# Results for crystals that contain antimony: density of states near the Fermi level and formation energy

For 11 crystals that contain antimony, the density of states near the Fermi level and formation energy were computed with VASP 6.6.1 using r2SCAN. The values are collected in the table below.

```
crystal     structure  DOS within 0.2 eV of the Fermi level (states/eV per atom)  formation energy (eV/atom)
GaNi4Sn2Sb     I4/mmm                                                      0.635                      0.1339
CuSbTe2           R3m                                                      0.392                      0.0927
Be3InSb2P       P-6m2                                                      0.230                      0.0495
Sb3Te2           R-3m                                                      0.521                     −0.0405
In4SbP2N          R3m                                                      0.088                     −0.0684
InSbTeSe         Ima2                                                      0.314                     −0.1560
In3SbTe2         Immm                                                      0.280                     −0.3113
NaPd4Sb2         R-3m                                                      0.480                     −0.4274
SrCu2Sb2       P4/nmm                                                      0.308                     −0.5102
Zr6ZnSb2        P-62m                                                      0.539                     −0.6224
ThSb2          P4/nmm                                                      0.372                     −0.9271
```

In this set, knowing the density of states near the Fermi level of a crystal says little about its formation energy. The highest density of states near the Fermi level in the table, 0.635 states/eV per atom, belongs to GaNi4Sn2Sb, whereas In4SbP2N has the lowest, 0.088 states/eV per atom. Of the crystals listed, 4 contain indium. Their mean density of states near the Fermi level is 0.228 states/eV per atom, against 0.464 states/eV per atom for the remainder.